**Calculated bulk modulus, Poisson's ratio and formation energy of crystals of space group P-3m1**

We calculated the bulk modulus, Poisson's ratio and formation energy of 8 crystals of space group P-3m1 with r2SCAN as implemented in VASP 6.6.1, and the values are collected in the table.

\begin{tabular}{lrrr}
\hline
crystal & bulk modulus (GPa) & Poisson's ratio & formation energy (eV/atom) \\
\hline
YSc2N3 & 193.78 & 0.198 & -2.10 \\
Hf2SN2 & 182.15 & 0.288 & -2.06 \\
Hf2SeN2 & 172.01 & 0.278 & -1.96 \\
Hf2TeN2 & 152.99 & 0.281 & -1.70 \\
CaMg2N2 & 112.07 & 0.201 & -1.03 \\
ZrNbC2 & 269.04 & 0.203 & -0.89 \\
BaMg2Bi2 & 35.75 & 0.222 & -0.80 \\
SrMg2Bi2 & 36.71 & 0.218 & -0.76 \\
\hline
\end{tabular}

Among these crystals, the Poisson's ratio reached its maximum of 0.288 for Hf2SN2 and its minimum of 0.198 for YSc2N3. A comparison of the Poisson's ratio with the bulk modulus revealed no systematic connection for these crystals.